## The net spin moments per atom of crystals of space group P-6m2

We calculated the net spin moments per atom of 8 crystals of space group P-6m2. The calculations used r2SCAN and were run in GPAW 26.7.0. Before these calculations, the structures had been relaxed with rev-vdW-DF2. The mean atomic mass is not a result of the calculations. It follows from the formula.

| crystal | mean atomic mass (u) | net moment per atom (μB) |
|---|---|---|
| VMoS4 | 45.86 | 0.15 |
| V2WMoS8 | 53.18 | 0.16 |
| VMoSe2S2 | 61.49 | 0.16 |
| VMoSe4 | 77.13 | 0.16 |
| V2WMoTe8 | 116.87 | 0.17 |
| VMoTe4 | 109.55 | 0.17 |
| VWTe2Se2 | 107.99 | 0.18 |
| MoBiF | 107.98 | 0.36 |

As a tendency, the net spin moment per atom is larger in crystals whose mean atomic mass is higher. V2WMoTe8 and MoBiF go against this. V2WMoTe8 has a higher mean atomic mass (116.87 u against 107.98 u), yet its net spin moment per atom is smaller (0.17 μB against 0.36 μB). The largest net spin moment per atom belongs to MoBiF, at 0.36 μB. The smallest belongs to VMoS4, at 0.15 μB.